## Band gap and effective hole mass in crystals that contain oxygen

For this comparison I took 6 crystals that contain oxygen and calculated their band gap and effective hole mass with PBEsol, using GPAW. The atomic positions and cells had been relaxed with PBE before I ran these calculations. Unlike the other values, the mean atomic mass comes straight from the chemical formula.

| crystal | band gap (eV) | hole mass (mₑ) | mean atomic mass (u) |
|---|---|---|---|
| SiCO4 (I-4) | 6.827 | 3.57 | 17.35 |
| Sr2ZrHfO6 (I4/m) | 3.741 | 2.28 | 54.09 |
| Ta2NbVO10 (Pm) | 1.506 | 2.41 | 47.55 |
| K8SeO3 (Pm-3m) | 1.358 | 4.31 | 36.65 |
| Sc2SeO2 (I4/mmm) | 1.126 | 0.48 | 40.18 |
| Li2TaCo3O8 (R-3m) | 0.773 | 2.51 | 35.69 |

If I sort the table by band gap, SiCO4 comes out on top at 6.827 eV and Li2TaCo3O8 at the bottom at 0.773 eV. Knowing the band gap of a crystal in this table does not help much in guessing its effective hole mass.